This table gives calculated electron mean free path at 300 K, density of states near the Fermi level and c-axis product of resistivity and mean free path for 16 crystals that contain copper. The calculations used PBEsol and were run in the unnamed plane-wave code.

| crystal | structure | electron mean free path at 300 K (nm) | DOS within 0.2 eV of the Fermi level (states/eV per atom) | c-axis product of resistivity and mean free path (×10⁻¹⁶ Ω m²) |
|---|---|---|---|---|
| Cu4Mo | I4/m | 3.07 | 0.89 | 10.9 |
| CuPt3 | I4/mmm | 5.49 | 1.24 | 9.5 |
| Cu2Ru | CdI2 type | 5.93 | 0.83 | 8.3 |
| CuPt3 | P-6m2 | 7.85 | 1.10 | 7.8 |
| CuPt2 | CdI2 type | 10.89 | 0.99 | 7.1 |
| Al4Cu | I4/m | 14.07 | 0.36 | 5.9 |
| CaCu2Si2 | I4/mmm | 14.87 | 0.30 | 9.6 |
| NiCuSn2 | P-3m1 | 15.31 | 0.39 | 12.1 |
| Al3NiCu2 | P4/mmm | 19.12 | 0.23 | 12.1 |
| Al3Cu2 | P-3m1 | 19.52 | 0.26 | 14.2 |
| Al3NiCu2 | P-3m1 | 20.59 | 0.20 | 12.9 |
| SrCuO2 | P4/mmm | 22.04 | 0.18 | 2026.4 |
| Al3Cu2Ru | P4/mmm | 22.62 | 0.20 | 21.9 |
| InCuPd2 | P4/mmm | 27.57 | 0.22 | 12.5 |
| ZnNiCu2 | P4/mmm | 30.54 | 0.28 | 18.8 |
| Cu2Ag | I4/mmm | 33.04 | 0.30 | 8.0 |

Crystals with a larger c-axis product of resistivity and mean free path tend to have a lower density of states near the Fermi level. Compare CuPt3 (I4/mmm) and Al4Cu. The c-axis product of resistivity and mean free path is 9.5 ×10⁻¹⁶ Ω m² for CuPt3 (I4/mmm) and 5.9 ×10⁻¹⁶ Ω m² for Al4Cu, so CuPt3 (I4/mmm) has the larger c-axis product of resistivity and mean free path. Still, its density of states near the Fermi level of 1.24 states/eV per atom is higher than the 0.36 states/eV per atom of Al4Cu.

The c-axis product of resistivity and mean free path of CuPt3 (I4/mmm) (9.5 ×10⁻¹⁶ Ω m²) is close to that of CaCu2Si2 (9.6 ×10⁻¹⁶ Ω m²). Their density of states near the Fermi level, however, differs clearly, at 1.24 states/eV per atom against 0.30 states/eV per atom. The range of c-axis product of resistivity and mean free path runs from 5.9 ×10⁻¹⁶ Ω m² for Al4Cu up to 2026.4 ×10⁻¹⁶ Ω m² for SrCuO2.